Calculations with PBEsol, carried out in GPAW 26.7.0, give the substitution energy and density of states near the Fermi level of the 9 arsenic-doped crystals listed below.

| crystal | crystal structure | defect | substitution energy (eV) | DOS within 0.4 eV of the Fermi level (states/eV per atom) |
|---|---|---|---|---|
| Hf6Ni16Ge7 | Fm-3m | As-doped, cell of 29 atoms | 0.074 | 0.57 |
| ZrRuP | Pnma | As-doped, cell of 24 atoms | 0.934 | 0.56 |
| TaTeF2 | P4/mmm | As-doped, cell of 32 atoms | 0.272 | 0.50 |
| Ca2Au2Pb | P4/mbm | As-doped, cell of 30 atoms | −0.105 | 0.40 |
| PtTe2 | CdI2 type | As-doped, cell of 27 atoms | 0.254 | 0.35 |
| NbW2CN2 | P-6m2 | As-doped, cell of 24 atoms | 4.674 | 0.28 |
| Ge2Sn3 | R-3m | As-doped, cell of 30 atoms | 0.247 | 0.22 |
| WSiGe | P4/nmm | As-doped, cell of 24 atoms | 1.002 | 0.22 |
| Si2GeC | P-4m2 | As-doped, cell of 32 atoms | 0.075 | 0.17 |

- The substitution energy spans from −0.105 eV for As-doped Ca2Au2Pb up to 4.674 eV for As-doped NbW2CN2.
- No clear relation between substitution energy and density of states near the Fermi level appears in this table.
- For As-doped Hf6Ni16Ge7, the substitution energy is 0.074 eV and the density of states near the Fermi level is 0.57 states/eV per atom. For As-doped Si2GeC, the substitution energy is nearly the same at 0.075 eV, while the density of states near the Fermi level is clearly different at 0.17 states/eV per atom.

In what follows, defects are neutral, and each energy assumes that atoms are exchanged with the pure elements.